This table collects the calculated minimum optical phonon frequency, lattice parameter b and density of 9 crystals of space group Cm that contain sulfur. All values come from PBE+D3(BJ) calculations carried out in VASP 6.6.1.

```
crystal	min. optical phonon at Γ (cm⁻¹)	b (Å)	density (g/cm³)
WMoSeS3	134	3.1886	7.0
WMoSe3S	107	3.2475	7.9
ZrHf2Se3S3	54	3.6679	6.3
Al4Te2SeS	53	3.8667	3.7
GaInSeS	75	3.8780	5.3
Ga4Te2SeS	51	3.9014	5.1
CdSnS2	35	3.9313	5.6
In4Se3S	40	3.9992	5.3
In4Te2SeS	35	4.1579	5.4
```

The minimum optical phonon frequency drops with every step down the group, as the series Al4Te2SeS 53 cm⁻¹, Ga4Te2SeS 51 cm⁻¹, In4Te2SeS 35 cm⁻¹ shows. On the whole, a higher minimum optical phonon frequency goes with a smaller lattice parameter b. One departure from the tendency involves GaInSeS and ZrHf2Se3S3. Although GaInSeS has the higher minimum optical phonon frequency of the two, at 75 cm⁻¹ against 54 cm⁻¹, its lattice parameter b of 3.8780 Å is larger than the 3.6679 Å of ZrHf2Se3S3. The calculations do not indicate whether all the crystals can be prepared, and some have so far existed only on paper.